## On the elastic constant C44 and formation energy of crystals of space group P3m1 that contain phosphorus

The 9 crystals of space group P3m1 that contain phosphorus in the following table are characterised by their elastic constant C44 and formation energy, each value being the result of a calculation with PET-MAD-S 1.6+D3(BJ) in UPET 0.3.1.

```
crystal    C44 (GPa)  formation energy (eV/atom)
AlTlAsP        23.31                     −0.2020
In3SbAsP       21.75                     −0.2733
Ga3SbAsP       35.31                     −0.3372
In3As2P        22.03                     −0.3604
Ga3As2P        38.45                     −0.4467
AlInAsP        27.36                     −0.4562
Al2InAsP2      33.29                     −0.5504
GaBPN          76.39                     −0.5509
Al2PN          57.57                     −0.8585
```

The highest formation energy in the table belongs to AlTlAsP and the lowest to Al2PN, the two values being −0.2020 eV/atom and −0.8585 eV/atom. The elastic constant C44 and the formation energy tend to run in opposite directions: where the elastic constant C44 is higher, the formation energy is mostly lower.

The tendency does not hold everywhere. Compared with AlInAsP, Ga3SbAsP has the higher elastic constant C44 (35.31 GPa against 27.36 GPa) but a formation energy that is higher, −0.3372 eV/atom against −0.4562 eV/atom. Ga3As2P and Al2InAsP2 form another such case. The elastic constant C44 of Ga3As2P (38.45 GPa) is higher than that of Al2InAsP2 (33.29 GPa), and still the formation energy of Ga3As2P is higher, at −0.4467 eV/atom compared with −0.5504 eV/atom.